We consider 8 crystals of space group R-3m. Their net spin moment per atom, density and volume per atom, given in the table, are results of r2SCAN calculations carried out in VASP. It should be kept in mind that the mean atomic mass follows from the formula alone and is not a computed result.

```
crystal     net moment per atom (μB)  density (g/cm³)  mean atomic mass (u)  volume per atom (Å³)
CoRu                             0.0            10.66                    80                 12.46
Li3PdOs3O8                       0.2             8.86                    55                 10.32
TaVO4                            0.3             8.36                    49                  9.80
NaCrSe2                          0.8             4.68                    58                 20.64
Li3Fe3PtO8                       1.0             5.72                    34                  9.90
Li3Fe3PdO8                       1.0             4.78                    28                  9.80
HfFe3                            1.6            10.30                    87                 13.95
ZnFe6Si                          1.8             7.63                    54                 11.66
```

A general tendency may be observed here: the larger the volume per atom, the higher, as a rule, the mean atomic mass. The tendency does not hold in every case. Compare NaCrSe2 and CoRu: the former has the larger volume per atom (20.64 Å³ against 12.46 Å³), but its mean atomic mass is lower (58 u against 80 u).

Calculations of this kind leave open whether every one of these crystals can be made, and some of them exist only on paper.